With r2SCAN in VASP, the effective hole mass and minimum direct gap were calculated for 8 crystals that contain aluminium. The results are listed in the table. The crystal structures were relaxed beforehand with PBE+D3(BJ). This is a different method. No calculation gives the mean atomic mass. It is read from the formula.

```json
[
  {"crystal": "AlCl3", "structure": "C2/m", "mean atomic mass (u)": 33.33, "hole mass (mₑ)": 1.57, "minimum direct gap (eV)": 5.9},
  {"crystal": "Al4Se3S", "structure": "P3m1", "mean atomic mass (u)": 47.11, "hole mass (mₑ)": 0.49, "minimum direct gap (eV)": 2.7},
  {"crystal": "MgAl2SiO6", "structure": "P-3m1", "mean atomic mass (u)": 20.23, "hole mass (mₑ)": 1.31, "minimum direct gap (eV)": 2.1},
  {"crystal": "Al3B5N8", "structure": "Imm2", "mean atomic mass (u)": 15.44, "hole mass (mₑ)": 1.41, "minimum direct gap (eV)": 2.1},
  {"crystal": "AlGa2InS4", "structure": "P3m1", "mean atomic mass (u)": 51.19, "hole mass (mₑ)": 0.62, "minimum direct gap (eV)": 2.0},
  {"crystal": "AlGaIn4Se3S3", "structure": "Cm", "mean atomic mass (u)": 74.09, "hole mass (mₑ)": 0.43, "minimum direct gap (eV)": 1.7},
  {"crystal": "AlGa2InTe4", "structure": "P3m1", "mean atomic mass (u)": 98.96, "hole mass (mₑ)": 0.25, "minimum direct gap (eV)": 1.0},
  {"crystal": "AlSbTeSe2", "structure": "R3m", "mean atomic mass (u)": 86.86, "hole mass (mₑ)": 0.29, "minimum direct gap (eV)": 0.6}
]
```

When the crystals are compared, a higher mean atomic mass is usually matched by a smaller effective hole mass. Against this tendency, the effective hole mass of AlCl3 (1.57 mₑ) is larger than that of MgAl2SiO6 (1.31 mₑ), although AlCl3 has a higher mean atomic mass (33.33 u against 20.23 u). The effective hole mass ranges from 0.25 mₑ for AlGa2InTe4 to 1.57 mₑ for AlCl3.